The table lists the maximum atomic spin moment and volume per atom of 10 crystals of space group P4/mmm, calculated with PBE+U in VASP.

| crystal | max. spin moment of an atom (μB) | volume per atom (Å³) |
|---|---|---|
| KCa2V3O10 | 0.0 | 12.7 |
| RbSr2V3O10 | 0.0 | 13.4 |
| K4NiCuF8 | 1.9 | 15.8 |
| Rb2MgCoF6 | 2.8 | 14.3 |
| Ca2CrMoO6 | 2.8 | 12.1 |
| Ba2LuCr3O8 | 2.9 | 13.0 |
| Sr4MnSn3O12 | 3.5 | 13.4 |
| Cs3MnCu2F9 | 4.6 | 15.9 |
| Eu2CuHg8 | 6.8 | 26.7 |
| Gd2MnGa8 | 6.9 | 19.1 |

In the table, the largest volume per atom belongs to Eu2CuHg8 (26.7 Å³) and the smallest volume per atom to Ca2CrMoO6 (12.1 Å³). As a tendency, crystals whose volume per atom is larger also have a larger maximum atomic spin moment. The tendency does not hold for RbSr2V3O10 and Ca2CrMoO6: the volume per atom of RbSr2V3O10 is larger (13.4 Å³ against 12.1 Å³), but its maximum atomic spin moment, 0.0 μB, is smaller than that of Ca2CrMoO6, 2.8 μB. The 3 crystals that contain copper have a mean volume per atom of 19.5 Å³, the others one of 14.0 Å³.